Table of gap between filled and empty levels and defect formation energy for point defects in crystals that contain titanium

Values of gap between filled and empty levels and defect formation energy for 6 point defects in crystals that contain titanium are given below. They were computed with VASP using PBEsol.

| crystal | crystal structure | defect | gap between filled and empty levels (eV) | defect formation energy (eV) |
|---|---|---|---|---|
| Hf2TiS6 | – | Hf-on-Ti antisite, sheet, cell of 36 atoms | 0.64 | -0.88 |
| TiSiN2O | Cc | O vacancy, cell of 39 atoms | 1.63 | 5.63 |
| TiSn3S8 | R-3m | Ti interstitial, cell of 25 atoms | 0.00 | -2.50 |
| ZrTiMn2O6 | R3 | Zr vacancy, cell of 39 atoms | 0.00 | 6.51 |
| TiPtSi | Pnma | Ti vacancy, cell of 23 atoms | 0.00 | 3.26 |
| TiO2 | P4_2/mnm | F interstitial, cell of 25 atoms | 0.88 | 1.02 |

No clear dependence of gap between filled and empty levels on defect formation energy is apparent in these data. Crystals that contain oxygen (3 entries) have a mean gap between filled and empty levels of 0.84 eV, the others one of 0.21 eV. The defects are neutral. Their energies refer to atoms exchanged with the pure elements.